Here I report calculated mean nearest-neighbour distance and minimum optical phonon frequency for 9 crystals of three elements. All values come from PET-OMAD-S calculations carried out in UPET.

```
crystal,structure,mean nearest-neighbour distance (Å),min. optical phonon at Γ (cm⁻¹)
Sr4IBr7,Cm,3.036,11.8
Cd2HgTe3,I-4m2,2.815,21.3
GaInS2,P4/mmm,2.705,62.1
Zr3Mo3Si2,R32,2.607,110.8
Al4NiPt3,R3,2.508,94.0
Ga2GeS4,I-4m2,2.360,-137.2
B4Sb3As,Amm2,2.169,87.8
TiMo3N4,C2/m,2.133,172.4
SiPbC2,P-4m2,2.010,183.5
```

The mean nearest-neighbour distance ranges from 2.010 Å for SiPbC2 to 3.036 Å for Sr4IBr7. Across the table, the minimum optical phonon frequency and the mean nearest-neighbour distance broadly move in opposite directions. Compare GaInS2 and Ga2GeS4. The minimum optical phonon frequency of GaInS2 is higher (62.1 cm⁻¹ against −137.2 cm⁻¹), but its mean nearest-neighbour distance is larger (2.705 Å against 2.360 Å), contrary to the tendency. Where a phonon frequency in this table is negative, it represents an imaginary mode. I take this as evidence that the structure is not stable in this form.